Calculated density and band gap for crystals of space group R3m that contain arsenic

For 7 crystals of space group R3m that contain arsenic, density and band gap as calculated with LDA using Quantum ESPRESSO.

| crystal | density (g/cm³) | band gap (eV) |
|---|---|---|
| GaInAsN | 6.252 | 0.000 |
| InBAs2 | 5.749 | 0.000 |
| Ga2SbAs | 5.618 | 0.000 |
| In4AsP3 | 5.138 | 0.206 |
| AlInAs2 | 4.887 | 0.511 |
| Ga4AsP3 | 4.594 | 1.189 |
| Al4AsP3 | 2.779 | 1.169 |

Band gap goes up and down along Al4AsP3 1.169 eV, Ga4AsP3 1.189 eV, In4AsP3 0.206 eV, where one element moves down its group. Where density is higher, band gap is mostly smaller. An exception is Ga4AsP3: its density is higher than that of Al4AsP3 (4.594 g/cm³ against 2.779 g/cm³), yet its band gap is larger (1.189 eV against 1.169 eV). Crystals that contain phosphorus (3 of them) average 0.855 eV in band gap, against 0.128 eV for the others.